## Results for crystals of four elements: minimum optical phonon frequency and volume per atom

Using MACE with MACE-MPA-0, I calculated the minimum optical phonon frequency and volume per atom of 18 crystals of four elements, as listed below.

```
crystal             min. optical phonon at Γ (cm⁻¹)  volume per atom (Å³)
Ge2Sb2Te4Se (Cm)                             -47.48                 31.56
La2FeP2Se (P-6m2)                             28.74                 31.27
AlInAsP (Pmn2_1)                              67.08                 24.80
YAlGa2P4 (Pm)                                 17.22                 23.09
LiTa2AgSe6 (R3)                               26.70                 22.88
NiAuSnBi (P3m1)                               74.51                 21.80
Ca2LaNbO6 (P4/mmm)                          -272.39                 16.22
Sr2LaNbO6 (I4/m)                            -128.55                 15.63
ScFeBi2O6 (Cm)                                19.15                 14.62
KZr2BiO6 (P4/mmm)                           -174.31                 14.62
BaTi2SnO6 (Amm2)                             -29.24                 13.46
Ni3Pd2Pt3Si4 (Pm)                             50.73                 13.44
Mn3In2Ru3C2 (P4mm)                            74.07                 13.36
Mg2ScTaO6 (Fm-3m)                           -286.62                 12.96
LaRu2BiO6 (R3)                                72.41                 12.71
MgFeSn2H6 (Amm2)                            -419.63                 12.60
ZrHfCO (R3m)                                 113.27                 12.46
YMg2PO6 (Cc)                                  92.47                 11.78
```

The lowest minimum optical phonon frequency belonged to MgFeSn2H6 (-419.63 cm⁻¹) and the highest minimum optical phonon frequency to ZrHfCO (113.27 cm⁻¹). I could not see any clear link between the volume per atom and the minimum optical phonon frequency in these results. With almost equal volume per atom, 12.96 Å³ for Mg2ScTaO6 and 12.71 Å³ for LaRu2BiO6, the two still differed clearly in minimum optical phonon frequency, -286.62 cm⁻¹ against 72.41 cm⁻¹. Taking only the 3 crystals that contain magnesium, I got a mean minimum optical phonon frequency of -204.59 cm⁻¹. The others gave a mean of -7.21 cm⁻¹.

We read each negative value in the phonon frequencies as an imaginary frequency. Its presence meant the structure was unstable in the form we had.